# Calculated lattice parameter b and band gap of crystals of space group Imma that contain oxygen

We calculate lattice parameter b and band gap for 8 crystals of space group Imma that contain oxygen with LDA, using the unnamed code, and list them below.

<table>
<tr><th>crystal</th><th>b (Å)</th><th>band gap (eV)</th></tr>
<tr><td>BaZrTi2O7</td><td>7.28</td><td>2.46</td></tr>
<tr><td>RbVCrO6</td><td>6.88</td><td>0.72</td></tr>
<tr><td>BaTi2SnO7</td><td>7.28</td><td>1.14</td></tr>
<tr><td>LaYI2O2</td><td>5.63</td><td>3.41</td></tr>
<tr><td>RbVFeO6</td><td>6.89</td><td>0.00</td></tr>
<tr><td>BaHfTi2O7</td><td>7.29</td><td>2.57</td></tr>
<tr><td>BaPbO3</td><td>8.42</td><td>0.30</td></tr>
<tr><td>RbVMnO6</td><td>6.89</td><td>0.00</td></tr>
</table>

The largest lattice parameter b belongs to BaPbO3 (8.42 Å), the smallest to LaYI2O2 (5.63 Å). In this set, lattice parameters b do not follow band gaps in any clear way. The 4 crystals that contain barium have a mean lattice parameter b of 7.57 Å, the rest 6.57 Å.